### Computed values for crystals that contain aluminium: density, mean nearest-neighbour distance and formation energy

The table lists the density, mean nearest-neighbour distance and formation energy of 10 crystals that contain aluminium, calculated with r2SCAN in VASP. Note on the mass column: these values follow from the formulas and are not calculated results.

| crystal | density (g/cm³) | mean nearest-neighbour distance (Å) | mean atomic mass (u) | formation energy (eV/atom) |
|---|---|---|---|---|
| Al5Hg (P-6m2) | 5.27 | 2.85 | 56 | 0.150 |
| Al2GaBi2P (Imm2) | 5.73 | 2.50 | 95 | -0.150 |
| AlGaFe2Co4 (P4/mmm) | 8.13 | 2.45 | 56 | -0.350 |
| ScAl2In3N6 (P2/m) | 6.57 | 2.17 | 44 | -0.658 |
| Zr2AlRh4As (R-3m) | 9.11 | 2.64 | 87 | -0.851 |
| Sc2AlInN4 (I-4m2) | 5.38 | 2.14 | 36 | -1.317 |
| ScAl2GaN4 (P-42m) | 4.00 | 1.94 | 28 | -1.388 |
| ScAlN2 (P-6m2) | 3.53 | 2.04 | 25 | -1.648 |
| AlCuPt2F12 (P-1) | 6.01 | 1.89 | 44 | -2.092 |
| La2LuAlO6 (P-6m2) | 6.42 | 2.10 | 58 | -3.593 |

The highest formation energy belongs to Al5Hg, at 0.150 eV/atom. The lowest formation energy belongs to La2LuAlO6, at -3.593 eV/atom. As a tendency, a larger mean nearest-neighbour distance goes with a higher formation energy. A few crystals may depart from it.

The trend does not hold for Zr2AlRh4As and AlGaFe2Co4. Although Zr2AlRh4As has the larger mean nearest-neighbour distance, 2.64 Å compared with 2.45 Å, its formation energy of -0.851 eV/atom is lower than that of AlGaFe2Co4, -0.350 eV/atom. The tendency is broken once more by La2LuAlO6 and ScAl2GaN4. For La2LuAlO6 we find a mean nearest-neighbour distance of 2.10 Å, and for ScAl2GaN4 one of 1.94 Å, so La2LuAlO6 has the larger mean nearest-neighbour distance. Its formation energy, however, is -3.593 eV/atom and therefore lower than the -1.388 eV/atom found for ScAl2GaN4.